We calculated minimum direct gap, electron affinity and ionisation energy for 8 single layers. The method was r2SCAN. The program was VASP 6.6.1. The results are listed below. The crystal structures were relaxed with PBEsol before these calculations.

| crystal | minimum direct gap (eV) | electron affinity (eV) | ionisation energy (eV) |
|---|---|---|---|
| MoSeS | 1.738 | 4.0 | 5.755 |
| Sc2CdSe4 | 1.707 | 4.0 | 5.624 |
| PbSe | 1.575 | 2.9 | 4.499 |
| HfS3 | 1.505 | 4.7 | 6.167 |
| CdSnSb2S6 | 1.431 | 4.7 | 5.786 |
| Sb2Te2Se | 1.049 | 4.2 | 5.035 |
| Hf2TiS6 | 0.824 | 5.6 | 6.410 |
| Sb4Te3S3 | 0.323 | 4.8 | 4.979 |

- Crystals with a larger minimum direct gap mostly have a smaller electron affinity.
- MoSeS and PbSe run against this tendency. The minimum direct gap of MoSeS is larger, at 1.738 eV against 1.575 eV. Yet its electron affinity is larger, at 4.0 eV against 2.9 eV.
- The minimum direct gap ranges from 0.323 eV for Sb4Te3S3 to 1.738 eV for MoSeS.
- For the 3 crystals that contain antimony, the minimum direct gap averages 0.934 eV. For all others it averages 1.470 eV.